This table holds calculated effective electron mass and band gap for 10 crystals of 5 elements. The method is WC, the program SIESTA 5.4.2. Relaxation of the structures was done separately, with PBEsol. The formula alone fixes the mean atomic mass, so it is not a result of the calculations.

| crystal | structure | electron mass (mₑ) | mean atomic mass (u) | band gap (eV) |
|---|---|---|---|---|
| NaLiTaNbO6 | R3 | 1.01 | 40 | 3.0 |
| YAlGaBiO6 | R3 | 0.46 | 49 | 2.8 |
| KLaZrHfO6 | F-43m | 2.27 | 54 | 2.6 |
| SrHfTiPbO6 | Pmmm | 0.67 | 62 | 2.3 |
| HfSiGeSnO8 | Imm2 | 0.29 | 44 | 2.1 |
| Sc3AlGaBN6 | Cm | 0.65 | 27 | 1.9 |
| HfTiSiGeO8 | I-4m2 | 0.38 | 38 | 0.9 |
| CsKInAgCl6 | P4/nmm | 0.26 | 61 | 0.8 |
| CsKInAgCl6 | P4_2/mmc | 0.25 | 61 | 0.8 |
| Ba4ZrHfPb2O12 | I4/mmm | 0.18 | 71 | 0.4 |

The band gap mostly rises with the effective electron mass: a larger effective electron mass tends to mean a larger band gap. Exceptions exist. For SrHfTiPbO6, the effective electron mass is 0.67 mₑ and the band gap 2.3 eV, for YAlGaBiO6 they are 0.46 mₑ and 2.8 eV, so the effective electron mass of SrHfTiPbO6 is larger while its band gap is smaller. The effective electron mass is largest for KLaZrHfO6 and smallest for Ba4ZrHfPb2O12, at 2.27 mₑ and 0.18 mₑ.